For 6 crystals of 5 elements, the mean nearest-neighbour distance and Debye temperature given here come from PBE calculations run in VASP.

```
crystal,mean nearest-neighbour distance (Å),elastic Debye temperature (K)
Ca2Cd2SbAsI2 (Fmm2),2.80,97.50
Al2GaInSb2As2 (Pm),2.57,265.19
AlGaIn2AsP3 (Pmm2),2.46,337.63
BaSrLiReO6 (F-43m),2.12,372.67
Sr4MgZnB4O12 (C2/m),1.68,480.60
BaSr2TiSn2O9 (P-3m1),2.18,533.79
```

The mean nearest-neighbour distances span 1.68 Å (Sr4MgZnB4O12) to 2.80 Å (Ca2Cd2SbAsI2). Where the mean nearest-neighbour distance is larger, the Debye temperature is mostly lower. The tendency does not hold for BaSr2TiSn2O9 and BaSrLiReO6. With a larger mean nearest-neighbour distance (2.18 Å against 2.12 Å), BaSr2TiSn2O9 still has a higher Debye temperature (533.79 K against 372.67 K). Whether all of these crystals can be made is beyond what such calculations show. A few exist only as computed structures.